## Crystals that contain selenium compared by density, volume per atom and formation energy

Take 10 crystals that contain selenium. Their density, volume per atom and formation energy were worked out with r2SCAN+rVV10 in VASP, and that is what the table shows. We didn't calculate the mean atomic mass. You can read it off the chemical formula.

| crystal | structure | mean atomic mass (u) | density (g/cm³) | volume per atom (Å³) | formation energy (eV/atom) |
|---|---|---|---|---|---|
| ZrPtSe4 | P-3m1 | 100.36 | 7.1 | 23.579 | −1.01 |
| GeBiSb3Se7 | P3m1 | 99.97 | 6.2 | 26.691 | −0.29 |
| VMo3Te4Se4 | Cm | 97.09 | 7.0 | 23.087 | −0.51 |
| GaAsTeSe2 | R3m | 86.04 | 5.8 | 24.439 | −0.19 |
| YSe | rock salt | 83.94 | 5.9 | 23.667 | −2.05 |
| VMo3Se8 | Imm2 | 80.88 | 6.5 | 20.520 | −0.75 |
| ZrCrSe4 | P2/m | 76.52 | 5.6 | 22.849 | −1.06 |
| MgSnSe2 | P-6m2 | 75.24 | 3.8 | 32.692 | −0.69 |
| ZnSe | P4/nmm | 72.18 | 5.4 | 22.215 | −0.63 |
| Na2Se2S | Cmc2_1 | 47.20 | 3.4 | 23.219 | −0.79 |

There is a tendency here: where the density is higher, the mean atomic mass is usually higher too. Compare VMo3Se8 with GaAsTeSe2. The density is higher for VMo3Se8 (6.5 g/cm³ against 5.8 g/cm³), but the mean atomic mass of VMo3Se8 is lower (80.88 u against 86.04 u). The volume per atom explains it: 24.439 Å³ for GaAsTeSe2 against 20.520 Å³ for VMo3Se8. That outweighs the heavier atoms of GaAsTeSe2, so GaAsTeSe2 ends up less dense.